Listed here are 7 films with (001) faces together with their surface energy and work function. The calculations used LDA as implemented in Quantum ESPRESSO.

| crystal | crystal structure | film | surface energy (J/m²) | work function (eV) |
|---|---|---|---|---|
| VNi2(001) | Immm | 14.8 Å | 3.30 | 5.3 |
| ReW2(001) | Fmmm | 19.8 Å | 3.73 | 5.2 |
| PdAs2(001) | C2/c | 13.3 Å | 1.45 | 4.9 |
| NbC(001) | rock salt | 4.4 Å | 1.98 | 3.7 |
| HfC(001) | rock salt | 4.6 Å | 2.24 | 3.3 |
| TiN(001) | rock salt | 10.4 Å | 1.70 | 3.2 |
| Ba2IrO4(001) | I4/mmm | 13.1 Å | 0.56 | 2.4 |

Crystals with a larger work function mostly have a higher surface energy as well. Compare PdAs2(001) with HfC(001). PdAs2(001) has the larger work function, 4.9 eV against 3.3 eV, and still its surface energy of 1.45 J/m² is lower than the 2.24 J/m² of HfC(001). Work function ranges from 2.4 eV for Ba2IrO4(001) up to 5.3 eV for VNi2(001).